Calculated density of states near the Fermi level and work function for films that contain hafnium

For 11 films that contain hafnium, density of states near the Fermi level and work function were calculated with WC in GPAW 26.7.0 and are given in the table. The structures used here came from an earlier relaxation with PBE.

```
crystal,crystal structure,film,DOS within 0.2 eV of the Fermi level (states/eV per atom),work function (eV)
ZrHfN2(110),P4/mmm,11.4 Å,0.32,2.38
ZrHfSi2(010),P2_1/m,7.6 Å,0.47,3.64
HfNbC2(010),Pmmn,6.9 Å,0.28,3.66
HfC(110),rock salt,8.2 Å,0.43,3.77
Hf5Sn6Pb4(0001),–,"13 Å, Pb at the surface",0.72,4.02
HfPtBi(110),I4mm,7.2 Å,0.74,4.03
HfSn2(0001),–,"13 Å, Sn at the surface",0.62,4.08
HfSiTe(100),P4/nmm,9.1 Å,0.56,4.25
HfTa2C3(001),–,"10 Å, Ta at the surface",0.36,4.35
HfSi(10-10),NiAs type,12.9 Å,0.26,4.55
HfVSi4(010),Amm2,5.4 Å,0.74,4.60
```

Averaged over the 3 crystals that contain carbon, the density of states near the Fermi level was 0.36 states/eV per atom. For the rest it was 0.55 states/eV per atom. The data gave no sign of a clear link between density of states near the Fermi level and work function.